### Calculated density and formation energy for crystals that contain tungsten

Here we list density and formation energy for 13 crystals that contain tungsten. The calculations used HSE06 and were run in the unnamed code. The mean atomic mass is given by the formula of each crystal. It is not a result of the calculations.

| crystal | structure | density (g/cm³) | formation energy (eV/atom) | mean atomic mass (u) |
|---|---|---|---|---|
| MnWO4 | P2/c | 7.2 | -2.1606 | 50.5 |
| Al2W2S5O3 | Imm2 | 5.6 | -1.2118 | 52.5 |
| AlWS4 | Cmmm | 5.0 | -0.5607 | 56.5 |
| W2SO5 | P4mm | 5.2 | -1.7618 | 60.0 |
| GaWS4 | C2/m | 5.5 | -0.4941 | 63.6 |
| WMo3N4 | P-6m2 | 11.0 | -0.2095 | 66.0 |
| TiAlWC | P-3m1 | 8.4 | -0.4593 | 67.7 |
| VW2N3 | R32 | 13.4 | -0.5282 | 76.8 |
| VW3CN3 | P3m1 | 14.0 | -0.3427 | 82.1 |
| AlWSe4 | Cmmm | 6.5 | -0.3068 | 87.8 |
| WB | I4_1/amd | 15.7 | -0.3893 | 97.3 |
| TiAl2W5 | P-4m2 | 13.8 | -0.1184 | 127.6 |
| Ta2RuW | Heusler | 16.6 | -0.4102 | 161.7 |

Sorting by mean atomic mass roughly sorts by density too. Crystals with a higher mean atomic mass mostly have a higher density. W2SO5 is an exception. Its mean atomic mass is higher than that of MnWO4 (60.0 u against 50.5 u). Yet its density is lower: 5.2 g/cm³ against 7.2 g/cm³. Density is mean atomic mass divided by volume per atom. W2SO5 has the heavier atoms. But its volume per atom is 19.160 Å³, while that of MnWO4 is 11.607 Å³. The extra room makes W2SO5 the less dense crystal. Ta2RuW has the highest density in the table, 16.6 g/cm³. AlWS4 has the lowest density, 5.0 g/cm³.